### Calculated exciton binding energy and refractive index at 589 nm with excitons for crystals that contain oxygen

G0W0+BSE calculations in VASP 6.6.1 gave the exciton binding energy and refractive index at 589 nm with excitons listed here for 15 crystals that contain oxygen. These calculations used structures relaxed previously with r2SCAN. The mean atomic mass was not calculated but followed from the formula.

```
crystal    structure  binding energy of the lowest direct exciton (eV)  refractive index at 589 nm, with excitons  mean atomic mass (u)
ZrAl2PbO6        R32                                             0.545                                      2.311                    45
SbNO              Cc                                             0.730                                      2.233                    51
TiSi3O8         Cmmm                                             0.741                                      1.992                    22
SrO2            Cmcm                                             2.523                                      1.656                    40
Al2O3           C2/m                                             0.718                                      1.699                    20
Ba2ScTaO6      Fm-3m                                             0.480                                      2.191                    60
BaCaTi2O6     P4/mmm                                             0.497                                      2.497                    37
Ba2TiSnO6      Fm-3m                                             0.979                                      2.207                    54
CaZnC2O6         R-3                                             2.465                                      1.756                    23
Ta3NbO10          P1                                             0.474                                      2.472                    57
BaWO4         I4_1/a                                             2.322                                      1.828                    64
TiGe3O8        P-4m2                                             1.677                                      1.580                    33
Ca2TaAlO6      Fm-3m                                             0.860                                      2.022                    38
PNO               Cc                                             1.688                                      1.773                    20
WSnO5             C2                                             0.724                                      2.222                    55
```

On the whole, a higher refractive index at 589 nm with excitons went with a smaller exciton binding energy in this table. Against this tendency, Ba2TiSnO6 had a higher refractive index at 589 nm with excitons than Al2O3 (2.207 and 1.699) but a larger exciton binding energy (0.979 eV and 0.718 eV).